The table below gives volume per atom and density for 9 crystals of space group Cm that contain germanium, calculated with PBE using VASP 6.6.1. The mean atomic mass in the table is not a result of the calculations. It follows directly from the formula.

| crystal | volume per atom (Å³) | mean atomic mass (u) | density (g/cm³) |
|---|---|---|---|
| Si2Ge3Sn3 | 27.39 | 79 | 4.775 |
| GeSnSb2TeSe4 | 29.58 | 98 | 5.479 |
| Ge2Sb2S5 | 25.16 | 61 | 4.027 |
| Ge2Sb2Te5 | 32.17 | 114 | 5.888 |
| Ge2Sb2Se5 | 27.13 | 87 | 5.330 |
| Si2Ge | 21.42 | 43 | 3.329 |
| Si4GeSn4C3 | 19.47 | 58 | 4.946 |
| SiGe4Sn3 | 27.84 | 84 | 5.031 |
| Pd2GeBi | 19.46 | 124 | 10.549 |

The highest density here is that of Pd2GeBi, 10.549 g/cm³, and the lowest is that of Si2Ge, 3.329 g/cm³. Across the table, a higher density tends to go with a higher mean atomic mass. Si4GeSn4C3 and Si2Ge3Sn3 go against this tendency. Si4GeSn4C3 has the higher density of the two (4.946 g/cm³ against 4.775 g/cm³), yet its mean atomic mass (58 u) is lower than that of Si2Ge3Sn3 (79 u). Although its atoms are heavier, Si2Ge3Sn3 is the less dense of the two. This is because the volume per atom of Si2Ge3Sn3 is 27.39 Å³, compared with 19.47 Å³ for Si4GeSn4C3. The density increases steadily as one element moves down its group of the periodic table: Ge2Sb2S5 4.027 g/cm³, Ge2Sb2Se5 5.330 g/cm³, Ge2Sb2Te5 5.888 g/cm³.